## The band gaps of crystals of space group P4/nmm

For 6 crystals of space group P4/nmm, the band gaps were computed with RPBE in GPAW, and the results appear in the table. The atomic positions and cells came from an earlier relaxation with rev-vdW-DF2. Unlike the other columns, the mean atomic mass required no calculation beyond the formula.

<table>
<tr><th>crystal</th><th>mean atomic mass (u)</th><th>band gap (eV)</th></tr>
<tr><td>ZnSnO2</td><td>54</td><td>0.000</td></tr>
<tr><td>CuGeO2</td><td>42</td><td>0.000</td></tr>
<tr><td>GePbO2</td><td>78</td><td>1.239</td></tr>
<tr><td>PbO</td><td>112</td><td>1.306</td></tr>
<tr><td>MgGeO2</td><td>32</td><td>1.423</td></tr>
<tr><td>MgSnO2</td><td>44</td><td>1.921</td></tr>
</table>

In this table, the band gap and the mean atomic mass showed no clear relation to each other.